A table of electron affinity, ionisation energy and band gap for films with (100) faces

For 10 films with (100) faces, the electron affinity, ionisation energy and band gap were calculated with HSE06. The calculations were done in VASP 6.6.1. The table shows the results. The crystal structures had been relaxed with PBE before these calculations.

```
crystal         crystal structure              film  electron affinity (eV)  ionisation energy (eV)  band gap (eV)
SiO2(100)                P4_12_12             5.1 Å                    2.46                   9.886          7.424
ZrHfO4(100)                 I-4m2             8.0 Å                    2.27                   7.802          5.531
TiO2(100)                    C2/m            11.8 Å                    4.18                   8.558          4.380
ZrTiO4(100)                  P2_1             9.9 Å                    4.20                   8.252          4.053
Mg5Te2S3(100)               I-4m2             8.6 Å                    3.02                   5.993          2.969
AlGaInAs3(100)               Imm2             8.3 Å                    3.71                   5.416          1.710
Al5AsP4(100)                  I-4             4.4 Å                    4.48                   5.906          1.426
SiGe(100)                    Pnma  13.1 Å, H-capped                    3.52                   4.748          1.230
GaIn2Sb3(100)               I-4m2             9.2 Å                    3.82                   4.921          1.102
Al2AsP(100)                 P-4m2             6.0 Å                    4.96                   5.928          0.968
```

Among these crystals, the band gap is largest for SiO2(100), with 7.424 eV. It is smallest for Al2AsP(100), with 0.968 eV. The columns for ionisation energy and band gap show a trend. The band gap mostly increases as the ionisation energy increases. Comparing Al2AsP(100) and AlGaInAs3(100) shows an exception. The ionisation energy is higher for Al2AsP(100) (5.928 eV) than for AlGaInAs3(100) (5.416 eV). The band gap, however, is smaller for Al2AsP(100) (0.968 eV) than for AlGaInAs3(100) (1.710 eV). A mean band gap of 5.347 eV is found for the 4 crystals that contain oxygen. The remaining crystals give a mean of 1.567 eV.